This table holds calculated maximum zone-centre phonon frequency without LO shift, volume per atom and minimum optical phonon frequency for 20 crystals that contain nickel, obtained with PBEsol in the unnamed plane-wave code. The mean atomic mass needed no calculation beyond the formula.

\begin{tabular}{lrrrrr}
\hline
crystal & structure & mean atomic mass (u) & max. phonon at Γ, no LO shift (cm⁻¹) & volume per atom (Å³) & min. optical phonon at Γ (cm⁻¹) \\
\hline
InNi4Sn2Sb & I4/mmm & 88.6 & 206 & 17.3 & -127 \\
In2Ni3Sb & P6/mmm & 87.9 & 256 & 16.8 & 60 \\
In3CoNi2 & Cmmm & 86.8 & 259 & 16.7 & 79 \\
NiSe & NiAs type & 68.8 & 234 & 14.7 & 97 \\
Sc2Ni3S2 & R-3m & 47.2 & 404 & 14.5 & -41 \\
TiNiRuW & F-43m & 97.9 & 220 & 13.8 & 26 \\
HfNi2 & cubic Laves & 98.6 & 360 & 13.3 & 91 \\
Ni2AsP & C2/m & 55.8 & 361 & 13.0 & 64 \\
NbNi2Rh & P4/mmm & 78.3 & 249 & 12.7 & 151 \\
Ni3Sn & Fm-3m & 73.7 & 240 & 12.5 & 166 \\
NiCuRu2 & P3m1 & 81.1 & 286 & 12.4 & 104 \\
Al3Ni2Ru & P4/mmm & 49.9 & 379 & 12.3 & 134 \\
Ni2W & Cmcm & 100.4 & 277 & 12.0 & 130 \\
Ni5Si3Ge2 & P4/mmm & 52.3 & 364 & 11.7 & -27 \\
ZnNi & P4/mmm & 62.0 & 267 & 11.5 & 225 \\
GaNi7P2 & I4/mmm & 54.3 & 405 & 11.3 & 119 \\
Ni7Ru & Fm-3m & 64.0 & 307 & 10.8 & 128 \\
NiPdO2 & R-3m & 49.3 & 621 & 10.4 & 148 \\
Ni2Cu2N & P4/mmm & 51.7 & 700 & 10.4 & 127 \\
Ni3TeO6 & R3 & 40.0 & 571 & 10.2 & 160 \\
\hline
\end{tabular}

Where the mean atomic mass was higher, the maximum zone-centre phonon frequency without LO shift was usually lower. HfNi2 and NiSe went against this. HfNi2 had the higher mean atomic mass, 98.6 u against 68.8 u, but its maximum zone-centre phonon frequency without LO shift, 360 cm⁻¹, was higher than the 234 cm⁻¹ of NiSe. Across the table, the 3 crystals that contain indium had a mean maximum zone-centre phonon frequency without LO shift of 240 cm⁻¹, and the others one of 367 cm⁻¹. Ni2Cu2N had the highest maximum zone-centre phonon frequency without LO shift, 700 cm⁻¹, and InNi4Sn2Sb the lowest, 206 cm⁻¹. Where the table showed a negative phonon frequency, this stood for an imaginary frequency, and the structure was therefore not stable in this form.